## Table of density, formation energy and mean nearest-neighbour distance for crystals that contain bromine

Calculations with PET-OMat-S+D3(BJ), run in UPET, provide the density, formation energy and mean nearest-neighbour distance of the 11 crystals that contain bromine below.

| crystal | structure | density (g/cm³) | formation energy (eV/atom) | mean nearest-neighbour distance (Å) |
|---|---|---|---|---|
| BiSBr | Pnma | 6.62 | -0.7518 | 2.7661 |
| CsHgBr3 | P6_3/mmc | 5.36 | -1.2597 | 3.0497 |
| ScAuBr4 | C2/m | 5.33 | -1.2899 | 2.6787 |
| Cd4PTe2Br | Pmm2 | 5.26 | -0.3385 | 2.6255 |
| TaSbBr8 | P2/m | 4.97 | -0.9875 | 2.5661 |
| MgSn2I3Br3 | P31m | 4.70 | -1.0844 | 2.8489 |
| Cs4ZrHfBr12 | R-3m | 4.53 | -1.9753 | 2.9001 |
| Zr2BrN2Cl | Pmm2 | 4.42 | -1.9237 | 2.3185 |
| CaCdBr4 | C2/m | 4.27 | -1.7220 | 2.8263 |
| RbInBr4 | P2_1/c | 4.18 | -1.3997 | 2.7683 |
| Mg2SnBr6 | C2/m | 4.13 | -1.5195 | 2.7188 |

No crystal here exceeds CsHgBr3 in mean nearest-neighbour distance (3.0497 Å), and none falls below Zr2BrN2Cl (2.3185 Å). No clear pattern connects the formation energies in this table with the mean nearest-neighbour distances.